## Crystals that contain platinum: formation energy, density and volume per atom

We calculate the formation energy, density and volume per atom of 9 crystals that contain platinum with SevenNet-l3i5, using SevenNet 0.13.0, and collect the results in the table below. Only the mean atomic mass derives from the formula itself, not from the calculations.

| crystal | structure | formation energy (eV/atom) | density (g/cm³) | mean atomic mass (u) | volume per atom (Å³) |
|---|---|---|---|---|---|
| NiPt | Pmmn | 0.03 | 15.8 | 126.89 | 13.3 |
| NiPdPt2 | Pmmm | 0.00 | 15.9 | 138.82 | 14.5 |
| Pd2Pt | Cmcm | -0.04 | 14.6 | 135.97 | 15.5 |
| Co2PtIr | I-4m2 | -0.04 | 16.1 | 126.29 | 13.0 |
| NbPt4W6Mo | Pm | -0.14 | 17.8 | 172.68 | 16.1 |
| CuPt | NiAs type | -0.15 | 15.3 | 129.31 | 14.0 |
| Ga2Pt | P4/mmm | -0.40 | 10.1 | 111.51 | 18.3 |
| NiPt3Si2Ge2 | Pm | -0.53 | 11.5 | 105.67 | 15.3 |
| MgPtSb | half-Heusler | -0.72 | 8.8 | 113.72 | 21.4 |

The formation energy ranges from -0.72 eV/atom for MgPtSb to 0.03 eV/atom for NiPt. A higher formation energy largely goes together with a higher density, though not for every pair of crystals. NiPt departs from this trend: its formation energy is higher than that of NbPt4W6Mo (0.03 eV/atom against -0.14 eV/atom), yet its density is lower (15.8 g/cm³ against 17.8 g/cm³).